This table holds calculated formation energy, elastic constant C11, Poisson's ratio and Young's modulus for 13 crystals of three elements. The method is PET-OMat-S, and the program is UPET.

| crystal | formation energy (eV/atom) | C11 (GPa) | Poisson's ratio | Young's modulus (GPa) |
|---|---|---|---|---|
| Hf2PN (R-3m) | -1.398 | 310.2 | 0.25 | 276 |
| Nb3Co7W3 (R3m) | -0.102 | 382.9 | 0.30 | 275 |
| LaNbC2 (R-3m) | -0.155 | 280.1 | 0.24 | 261 |
| CoNiMo6 (Pm-3) | 0.044 | 411.3 | 0.33 | 243 |
| Ni2Mo3Si10 (I4/mmm) | -0.214 | 253.1 | 0.25 | 242 |
| CaRu4Sb12 (Im-3) | -0.255 | 155.5 | 0.30 | 101 |
| Al5CoAg2 (P-3m1) | -0.099 | 129.1 | 0.36 | 75 |
| Ga2PdPt (P4/mmm) | -0.523 | 153.0 | 0.43 | 63 |
| Co3Au3Sn2 (P-6m2) | 0.182 | 115.7 | 0.42 | 54 |
| LiPd2Sn (Heusler) | -0.656 | 107.8 | 0.42 | 50 |
| AgAuSn2 (P-3m1) | -0.117 | 73.5 | 0.40 | 39 |
| MnCuSe2 (P3m1) | -0.290 | 76.0 | 0.44 | 21 |
| LiInTe2 (R3m) | -0.591 | 38.3 | 0.42 | 10 |

- The highest formation energy belongs to Co3Au3Sn2 (0.182 eV/atom), the lowest to Hf2PN (-1.398 eV/atom).
- The elastic constant C11 does not follow the formation energy in any clear way.
- Averaged over the 4 crystals that contain cobalt, the formation energy is 0.006 eV/atom. Over the remaining crystals it is -0.467 eV/atom.